### Minimum direct gaps in crystals that contain arsenic

Listed are 9 crystals that contain arsenic with their minimum direct gaps, as calculated with PBEsol in GPAW with local orbitals. Structural relaxation preceded the calculations and was done with PBE. The column for mean atomic mass reflects the formula alone, not the calculations. Such calculations leave open whether every one of these crystals can be made, and some are known only on paper.

| crystal | minimum direct gap (eV) | mean atomic mass (u) |
|---|---|---|
| LiScAs2O7 (C2) | 3.5 | 28.5 |
| LiAlAs2O7 (C2) | 3.0 | 26.9 |
| KAs4IO6 (P6/mmm) | 2.7 | 46.8 |
| LiGaAs2O7 (C2) | 2.5 | 30.8 |
| Al2AsP (Cm) | 1.7 | 40.0 |
| AlGa2As2P (P3m1) | 0.8 | 57.9 |
| AlGa6As5P2 (Cm) | 0.7 | 63.0 |
| AlGa2As3 (I-4m2) | 0.6 | 65.2 |
| AlGaInAs3 (Imm2) | 0.2 | 72.7 |

Among these crystals the minimum direct gap is largest for LiScAs2O7 (3.5 eV) and smallest for AlGaInAs3 (0.2 eV). Crystals with a larger minimum direct gap generally have a lower mean atomic mass.

LiScAs2O7 departs from this: its minimum direct gap is larger than that of LiAlAs2O7 (3.5 eV against 3.0 eV), yet its mean atomic mass is higher (28.5 u against 26.9 u). Averaged over the 4 crystals that contain oxygen, the minimum direct gap is 2.9 eV, compared with 0.8 eV for the rest.